# Calculated maximum shift of a host atom and outward shift of the neighbours of point defects in crystals that contain tin

Listed are 14 point defects in crystals that contain tin together with their maximum shift of a host atom and outward shift of the neighbours. The values were calculated in VASP with PBE.

```
crystal    crystal structure                                             defect  max. shift of a host atom (Å)  mean outward shift of neighbours (Å)
Mg6HgSn               P4/mmm                       Sn vacancy, cell of 31 atoms                          0.043                                 -0.02
KInSn           half-Heusler                Sn-on-In antisite, cell of 24 atoms                          0.051                                  0.01
GaNi6Sn                P-6m2         Ni vacancy (site 1 of 2), cell of 23 atoms                          0.101                                 -0.02
Ge7Sn                   Amm2  Sn-on-Ge antisite (site 5 of 5), cell of 32 atoms                          0.126                                  0.12
Si4GeSn                 Imm2                Sn-on-Ge antisite, cell of 30 atoms                          0.157                                  0.14
Si4GeSnN8                 Pm          N vacancy (site 7 of 8), cell of 27 atoms                          0.185                                  0.03
Si3Sn                   P3m1                Si-on-Sn antisite, cell of 36 atoms                          0.187                                 -0.18
Ge3Sn3N8                  R3         N vacancy (next to 3 Sn), cell of 27 atoms                          0.193                                 -0.19
Si3GeSnC3               P3m1         C vacancy (next to 1 Si), cell of 31 atoms                          0.339                                 -0.34
HfSi2SnO8              I-4m2  Sn-on-Si antisite (site 2 of 2), cell of 36 atoms                          0.410                                  0.23
MgSnAs2                  R3m                       Mg vacancy, cell of 27 atoms                          0.470                                 -0.38
Si5Ge6Sn                  Pm         Si vacancy (site 2 of 5), cell of 23 atoms                          0.519                                 -0.17
Si5Ge2Sn                 R3m                       Sn vacancy, cell of 31 atoms                          0.705                                 -0.53
SnSe2                  Fd-3m                       Sn vacancy, cell of 23 atoms                          0.904                                  0.41
```

Within this table, the outward shift of the neighbours and the maximum shift of a host atom show no clear relation to each other. At the upper end of the outward shift of the neighbours values stands the Sn vacancy in SnSe2, with 0.41 Å. At the lower end stands the Sn vacancy in Si5Ge2Sn, with -0.53 Å.